### A table of formation energy, density and volume per atom for crystals of three elements

The 12 crystals of three elements in the table were treated with LDA in CP2K, and their formation energy, density and volume per atom are given as calculated. The column of mean atomic mass is fixed by the composition and does not depend on the calculations.

\begin{tabular}{lrrrrr}
\hline
crystal & structure & formation energy (eV/atom) & density (g/cm³) & volume per atom (Å³) & mean atomic mass (u) \\
\hline
GeCO4 & F-43m & -1.221 & 2.8 & 14.508 & 24.8 \\
RbMgF3 & cubic perovskite & -3.447 & 4.3 & 12.907 & 33.4 \\
Al4AsP3 & Pm & -0.309 & 2.7 & 21.152 & 34.5 \\
ZnS3N & C2/m & -0.089 & 3.6 & 16.057 & 35.1 \\
AlBAs2 & P3m1 & -0.011 & 4.4 & 17.625 & 46.9 \\
CdSiAs2 & Aem2 & -0.052 & 5.1 & 23.432 & 72.6 \\
Ga4SbAs3 & P3m1 & -0.248 & 5.5 & 23.592 & 78.2 \\
Zn2SbI & P3m1 & -0.235 & 5.3 & 29.602 & 94.9 \\
CdSiSb2 & P3m1 & 0.224 & 5.4 & 29.657 & 96.0 \\
MoTeSe & Cm & -0.424 & 7.5 & 22.334 & 100.8 \\
In4Sb3N & P-4m2 & 0.088 & 6.2 & 28.032 & 104.8 \\
HgPbSe2 & P-4m2 & -0.159 & 7.2 & 32.425 & 141.4 \\
\hline
\end{tabular}

The lowest density, 2.7 g/cm³, belongs to Al4AsP3, and the highest, 7.5 g/cm³, to MoTeSe. Crystals with a higher density tend to have a higher mean atomic mass as well. GeCO4 is an exception: its density is higher than that of Al4AsP3 (2.8 g/cm³ against 2.7 g/cm³), yet its mean atomic mass is lower (24.8 u against 34.5 u). Al4AsP3 is less dense than GeCO4 despite its heavier atoms, because those atoms take up more room, with a volume per atom of 21.152 Å³ against 14.508 Å³. Since density is mean atomic mass divided by volume per atom, this accounts for the difference.